**Calculated lattice parameter a, maximum zone-centre phonon frequency without LO shift and formation energy of crystals with the rock-salt structure**

The table lists the lattice parameter a, maximum zone-centre phonon frequency without LO shift and formation energy of 6 crystals with the rock-salt structure, calculated with MACE-MPA-0 in MACE.

```
crystal   a (Å)  max. phonon at Γ, no LO shift (cm⁻¹)  formation energy (eV/atom)
LiH      3.9973                                666.32                      -0.475
VC       4.1577                                467.87                      -0.450
CuO      4.2269                                206.53                      -0.551
TiC      4.3325                                461.00                      -0.879
SmS      5.6700                                223.38                      -2.036
RbCl     6.6653                                 98.32                      -2.045
```

Lattice parameter a and formation energy are negatively correlated in this set: crystals whose lattice parameter a is larger mostly have a lower formation energy. One exception concerns VC and LiH. The lattice parameter a is larger for VC (4.1577 Å) than for LiH (3.9973 Å), whereas the formation energy is higher for VC (-0.450 eV/atom) than for LiH (-0.475 eV/atom). No crystal in the table exceeds the lattice parameter a of RbCl (6.6653 Å), and none falls below that of LiH (3.9973 Å).